# Calculated elastic constant C44, elastic constant C13, bulk modulus and elastic constant C33 of crystals of three elements

Calculations with WC, carried out in GPAW 26.7.0, yielded the elastic constant C44, elastic constant C13, bulk modulus and elastic constant C33 of the 8 crystals of three elements shown in the table.

```
crystal          C44 (GPa)  C13 (GPa)  bulk modulus (GPa)  C33 (GPa)
InAlSb2 (P-4m2)         32      38.17                  49         70
GaAlSb2 (P-4m2)         38      39.84                  54         81
LaAlGa (P-6m2)          56      42.00                  69         83
AlInAs2 (P-4m2)         42      50.29                  65         91
Al2SbAs (P-4m2)         43      47.01                  62         92
Al3AsP2 (I-4m2)         56      62.53                  82        121
Al3AsP2 (P3m1)          38      44.24                  82        158
Al3P2N (P3m1)           42      59.91                 103        232
```

Values of bulk modulus extend from 49 GPa, calculated for InAlSb2, up to 103 GPa, calculated for Al3P2N. A general tendency is observed for the elastic constant C33 and the bulk modulus to rise together.

An exception is formed by Al2SbAs and LaAlGa: Al2SbAs has the higher elastic constant C33 (92 GPa against 83 GPa), yet its bulk modulus is lower (62 GPa against 69 GPa). Crystals that contain phosphorus, 3 in number, average 89 GPa in bulk modulus, while the remaining crystals average 60 GPa.